The table below gives effective hole mass and formation energy for 8 crystals that contain beryllium, calculated with RPBE using SIESTA 5.4.2. Calculations of this kind do not tell us whether all of these crystals can actually be made. Some of them exist only on paper.

```
crystal       structure  hole mass (mₑ)  formation energy (eV/atom)
ZnBe3Se3S           R3m           0.404                       -0.68
Be2HgS3          P6_3mc           0.559                       -0.66
ZnBe2Cd3Se5S       P3m1           0.374                       -0.55
Zn3Be3Se5S         P3m1           0.441                       -0.68
ZnBe3TeSe2S          Cm           0.363                       -0.55
BeCdSeS            P3m1           0.378                       -0.49
ZnBe3Te3S           R3m           0.311                       -0.34
BeCd3Se2S2         P3m1           0.427                       -0.61
```

As a rule, the effective hole mass is smaller where the formation energy is higher. This is a tendency, not a strict law. Compare Be2HgS3 with ZnBe3Se3S. Although Be2HgS3 has the higher formation energy (-0.66 eV/atom, against -0.68 eV/atom), its effective hole mass of 0.559 mₑ is larger than the 0.404 mₑ of ZnBe3Se3S.